### Calculated lattice parameter a and effective hole mass of crystals of space group P3m1

For 9 crystals of space group P3m1 we calculated the lattice parameter a and effective hole mass with rVV10 in the unnamed code, and the results are in the table below.

```
crystal,a (Å),hole mass (mₑ)
In3GeSbS7,3.905,0.76
W2SeS3,3.247,0.74
Sc2Ge2Se2S3,3.873,0.73
Ga2GeSb2S7,3.800,0.58
ScGeSnSbSe5,4.074,0.47
ZnPbSe2,4.137,0.45
SiGeP2,3.623,0.45
ZnPbTe2,4.421,0.38
Al4TeSeS2,3.799,0.31
```

There is no clear pattern linking the effective hole mass to the lattice parameter a in this table. With a lattice parameter a of 3.800 Å for Ga2GeSb2S7 and 3.799 Å for Al4TeSeS2, the two are almost equal there, yet the effective hole mass is 0.58 mₑ against 0.31 mₑ. If we split the table, the 5 crystals that contain sulfur average 3.725 Å in lattice parameter a, and the remaining ones 4.064 Å.